Here we compare 16 crystals of the Cu3Au type by their longitudinal speed of sound and lattice parameter a. All values come from calculations with PBEsol in VASP.

```
crystal	longitudinal speed of sound (km/s)	a (Å)
SrAg3	2.934	4.451
ZrCd3	4.013	4.344
Sc3Zn	5.298	4.335
Zn3Pb	2.744	4.232
LuGa3	3.924	4.144
Ag3Hg	3.445	4.131
GdPt3	4.078	4.080
AlAu3	3.545	4.039
NiAu3	3.591	3.948
Pt3Ge	4.158	3.915
GaPt3	4.511	3.889
Ir3Ru	5.952	3.815
ZrCo3	5.764	3.684
TiNi3	6.566	3.558
NiCu3	5.276	3.536
Ni3Cu	5.946	3.486
```

When we move to crystals whose longitudinal speed of sound is higher, the lattice parameter a mostly becomes smaller. Sc3Zn runs against this tendency: its longitudinal speed of sound is higher than that of NiAu3 (5.298 km/s against 3.591 km/s), yet its lattice parameter a is larger (4.335 Å against 3.948 Å). Of all entries, TiNi3 has the highest longitudinal speed of sound, at 6.566 km/s, and Zn3Pb the lowest longitudinal speed of sound, at 2.744 km/s. On average, the longitudinal speed of sound is 5.345 km/s for the 4 crystals that contain nickel and 4.197 km/s for the rest.